# Films that contain nitrogen, calculated mean nearest-neighbour distance and surface energy

The table below lists the mean nearest-neighbour distance and surface energy of 15 films that contain nitrogen, as calculated with PET-OMat-S in UPET 0.3.1.

```
crystal           crystal structure    film  mean nearest-neighbour distance (Å)  surface energy (J/m²)
GaFe2N3(010)                   Imm2   4.7 Å                                 1.77                    1.4
MgGeN2(100)                  Pna2_1   8.2 Å                                 1.86                    1.6
VN(11-20)                   WC type   5.4 Å                                 1.96                    3.0
ScGaN2(11-20)                  P3m1  10.2 Å                                 1.96                    1.3
Li3N(10-10)                  P6/mmm  18.8 Å                                 2.01                    0.5
Sc2AlInN4(11-20)               R-3m   6.3 Å                                 2.04                    1.9
HfTiN(100)                   Pmn2_1   6.2 Å                                 2.04                    2.2
TiN(001)                  rock salt  12.7 Å                                 2.08                    1.1
TaRuN(100)                   P4/nmm   7.6 Å                                 2.10                    2.5
ZrTi2N3(100)                   C2/m   6.5 Å                                 2.11                    0.9
ZrTiN2(110)                  P4/mmm  11.0 Å                                 2.17                    1.1
Nb3CN2(001)                    Immm  18.8 Å                                 2.17                    1.6
Zr2CN(11-20)                   R-3m   9.9 Å                                 2.21                    2.8
ZrHf4C2N3(010)                 Imm2   9.2 Å                                 2.23                    1.3
ZrHfN2(010)                    Pmmn   6.8 Å                                 2.23                    1.1
```

No consistent connection is found between the mean nearest-neighbour distance and the surface energy of the crystals listed. The mean nearest-neighbour distance is nearly the same for TaRuN(100) and ZrTi2N3(100), at 2.10 Å and 2.11 Å. Their surface energy, however, is 2.5 J/m² and 0.9 J/m².